This section collects the gap between filled and empty levels and maximum atomic spin moment of 16 point defects in crystals that contain selenium. Every value was obtained from PBEsol calculations carried out in VASP.

| crystal | crystal structure | defect | gap between filled and empty levels (eV) | max. spin moment of an atom (μB) |
|---|---|---|---|---|
| Li2H2SeO5 | P2_1 | 10% N | 0.763 | 0.552 |
| Al2SeS | – | 7.14% Cd, sheet | 0.266 | 0.084 |
| Rb2GeSe3 | C2/m | 5.56% I | 0.206 | 0.185 |
| Ba2GeTe2Se2 | P2_1/m | Bi-doped, cell of 28 atoms | 0.077 | 0.298 |
| MoSe2 | – | 25% Fe, sheet | 0.025 | 1.869 |
| MnSeO4 | Cmcm | Mn-on-Se antisite, cell of 36 atoms | 0.024 | 4.341 |
| SiSnSe2S2 | C2 | 25% Cl | 0.021 | 0.245 |
| Bi2SeO2 | I4/mmm | N-doped, cell of 25 atoms | 0.000 | 0.133 |
| Al2TeSe | – | Cl-doped, sheet, cell of 36 atoms | 0.000 | 0.024 |
| ZnSe2O5 | Pbcn | Se vacancy, cell of 31 atoms | 0.000 | 0.957 |
| CdCu2SiSe4 | I-4 | 25% Mn | 0.000 | 3.755 |
| HfCrCuSe4 | P2/m | Cu-on-Cr antisite, cell of 28 atoms | 0.000 | 2.829 |
| Mo2SeS3 | – | 25% In, sheet | 0.000 | 0.157 |
| InAgSe2O8 | C2/m | N-doped, cell of 48 atoms | 0.000 | 0.315 |
| Zn3HgTe2Se2 | Pmm2 | Zn vacancy (site 3 of 3), cell of 31 atoms | 0.000 | 0.000 |
| ZnCr2Se2O2 | Cm | Bi-doped, cell of 28 atoms | 0.000 | 2.941 |

Comparing the gap between filled and empty levels with the maximum atomic spin moment across the table reveals no clear trend. The 3 crystals that contain tellurium have a mean maximum atomic spin moment of 0.107 μB, while the mean for the remaining crystals is 1.413 μB.